Estimated Vickers hardness, elastic constant C13, elastic constant C33 and volume per atom of crystals of space group P-4m2

Below are calculated estimated Vickers hardness, elastic constant C13, elastic constant C33 and volume per atom for 7 crystals of space group P-4m2. Method: PBE+D3(BJ), program: CP2K 2026.2.

```
crystal	estimated Vickers hardness (GPa)	C13 (GPa)	C33 (GPa)	volume per atom (Å³)
InAlSb2	4	36	68	32.176
AlInAs2	5	49	90	25.581
GeSn2C	6	49	113	22.274
InBAs2	6	53	150	20.394
AlBAs2	10	58	187	18.070
AlInP2	6	59	108	22.840
B2SbAs	16	62	228	15.670
```

Every crystal that ranks high in volume per atom ranks correspondingly low in elastic constant C33. The two orders are exact mirror images.